### Films with (100) faces: calculated density of states near the Fermi level, surface energy, work function and mean nearest-neighbour distance

We calculated the density of states near the Fermi level, surface energy, work function and mean nearest-neighbour distance of 8 films with (100) faces with PBE as implemented in the unnamed plane-wave code, and the table that follows reports the values obtained.

| crystal | crystal structure | film | DOS within 0.2 eV of the Fermi level (states/eV per atom) | surface energy (J/m²) | work function (eV) | mean nearest-neighbour distance (Å) |
|---|---|---|---|---|---|---|
| SrCa5(100) | C2/m | 13.0 Å | 1.5 | 0.438 | 2.883 | 3.86 |
| Si4Ge4SnC(100) | Imm2 | 5.7 Å | 0.3 | 0.788 | 4.518 | 2.26 |
| NiPdSiGe(100) | Pmn2_1 | 7.0 Å | 0.4 | 1.295 | 4.522 | 2.34 |
| Y2AlSi2(100) | Immm | 10.2 Å | 0.6 | 1.405 | 3.567 | 2.68 |
| LaCu2Si2(100) | I4/mmm | 8.3 Å | 0.5 | 1.433 | 3.847 | 2.53 |
| WO2(100) | rutile | 7.5 Å | 0.4 | 1.543 | 6.031 | 1.95 |
| VCrPt4(100) | C2/m | 12.6 Å | 1.0 | 1.984 | 5.011 | 2.67 |
| Fe3C(100) | Pnma | 10.0 Å | 0.9 | 2.984 | 4.136 | 1.96 |

The mean nearest-neighbour distance spans a range from 1.95 Å for WO2(100) up to 3.86 Å for SrCa5(100). A general tendency emerges from the data, in that a smaller mean nearest-neighbour distance is usually found in crystals with a larger work function. An exception to the trend appears when VCrPt4(100) is compared with Fe3C(100). The work function of VCrPt4(100), 5.011 eV, is larger than that of Fe3C(100), 4.136 eV, and still its mean nearest-neighbour distance is larger, 2.67 Å against 1.96 Å.